This table lists the longitudinal speed of sound and c-axis phonon-limited resistivity at 300 K of 8 crystals of three elements, calculated with PBEsol in the unnamed code.

| crystal | structure | longitudinal speed of sound (km/s) | c-axis phonon-limited resistivity at 300 K (μΩ cm) |
|---|---|---|---|
| Ni3Cu3Sn2 | P-6m2 | 4.967 | 7 |
| InAuPd2 | P4/mmm | 4.307 | 7 |
| AuPdSn4 | P4/mmm | 3.255 | 15 |
| TiTa2Si2 | P4/mbm | 6.155 | 21 |
| NbMoSi | P-62m | 7.045 | 41 |
| Ti3Rh2Mo | P4/mmm | 5.770 | 42 |
| ScTi2N | P6_3/mmc | 6.977 | 69 |
| Al5RhMo2 | P4/mmm | 6.434 | 82 |

A higher longitudinal speed of sound goes, for most of the crystals, with a higher c-axis phonon-limited resistivity at 300 K. The tendency does not hold for NbMoSi and Al5RhMo2. Although the longitudinal speed of sound of NbMoSi is higher (7.045 km/s compared with 6.434 km/s), its c-axis phonon-limited resistivity at 300 K, 41 μΩ cm, is lower than that of Al5RhMo2, 82 μΩ cm. The mean longitudinal speed of sound is 6.416 km/s for the 3 crystals that contain molybdenum and 5.132 km/s for the rest of the table.